## Computed ionisation energy, band gap and electron affinity of films that contain silicon

Below you find the ionisation energy, band gap and electron affinity for 10 films that contain silicon. The numbers are calculated values. We used optB88-vdW in SIESTA. The crystal structures were relaxed beforehand with a different method, PBEsol.

| crystal | crystal structure | film | ionisation energy (eV) | band gap (eV) | electron affinity (eV) |
|---|---|---|---|---|---|
| LaNbSi2O8(100) | I-4m2 | 6.9 Å | 7.33 | 2.523 | 4.8 |
| ZrSiC2(11-20) | R3m | 8.2 Å | 3.67 | 0.771 | 2.9 |
| Mg2SiSnN4(100) | I-4 | 4.7 Å | 4.45 | 0.876 | 3.6 |
| SiGeO4(010) | Cmmm | 12.3 Å | 8.00 | 2.203 | 5.8 |
| Si3N4(0001) | P6_3/m | 5.8 Å | 6.30 | 2.296 | 4.0 |
| Si2GeC(11-20) | P3m1 | 3.5 Å | 4.68 | 0.246 | 4.4 |
| Si2Ge2SnC(100) | Imm2 | 3.6 Å | 4.86 | 0.913 | 3.9 |
| TiPdSi2(010) | Pmc2_1 | 4.8 Å | 4.72 | 0.198 | 4.5 |
| SiO2(110) | – | 9 Å, O at the surface | 7.96 | 3.562 | 4.4 |
| Si2GeN4(010) | P2_1/m | 7.4 Å | 5.95 | 0.923 | 5.0 |

SiGeO4(010) has the highest ionisation energy in the table, at 8.00 eV. ZrSiC2(11-20) has the lowest ionisation energy, at 3.67 eV. Compare the band gap with the ionisation energy. On the whole, a larger band gap comes with a higher ionisation energy. Compare LaNbSi2O8(100) with SiGeO4(010). The band gap is 2.523 eV for LaNbSi2O8(100) and 2.203 eV for SiGeO4(010). By the tendency, you would expect the opposite of what we find: the ionisation energy of LaNbSi2O8(100) is lower, 7.33 eV against 8.00 eV. ZrSiC2(11-20) against TiPdSi2(010) breaks the tendency too. The band gap is 0.771 eV for ZrSiC2(11-20) and 0.198 eV for TiPdSi2(010), so ZrSiC2(11-20) has the larger band gap. Even so, ZrSiC2(11-20) has the lower ionisation energy, with 3.67 eV against 4.72 eV.